Calculations with r2SCAN+SOC in the unnamed code give the surface energy, work function, mean nearest-neighbour distance and density of states near the Fermi level of the 9 films that contain tungsten shown in the table.

```
crystal       crystal structure    film  surface energy (J/m²)  work function (eV)  mean nearest-neighbour distance (Å)  DOS within 0.2 eV of the Fermi level (states/eV per atom)
Nb2W(001)                I4/mmm   9.7 Å                  2.658                3.83                               2.7468                                                        1.2
Ta4W(100)                  I4/m  10.9 Å                  3.137                4.06                               2.7355                                                        1.0
WGe2(101)                I4/mmm  12.3 Å                  1.481                4.92                               2.6450                                                        0.4
NbW(010)                   Cmmm   9.0 Å                  2.811                4.68                               2.7310                                                        0.8
W3Mo(010)                  Cmmm   4.5 Å                  3.267                4.61                               2.5943                                                        0.9
Ta3WMo2(101)             P4/mmm   9.1 Å                  3.373                3.82                               2.6904                                                        0.8
Zr2WSi2(100)             P4/mbm  13.3 Å                  2.657                3.89                               2.5732                                                        0.6
WB3(10-10)                 R-3m   7.5 Å                  3.688                5.52                               1.8169                                                        0.3
Ta8W(100)                I4/mmm  19.6 Å                  2.711                3.81                               2.7791                                                        1.0
```

A higher density of states near the Fermi level mostly goes with a larger mean nearest-neighbour distance in this table. The trend does not hold for every pair. W3Mo(010) has the higher density of states near the Fermi level (0.9 states/eV per atom against 0.8 states/eV per atom), yet its mean nearest-neighbour distance is smaller than that of NbW(010) (2.5943 Å against 2.7310 Å). The density of states near the Fermi level ranges from 0.3 states/eV per atom for WB3(10-10) to 1.2 states/eV per atom for Nb2W(001).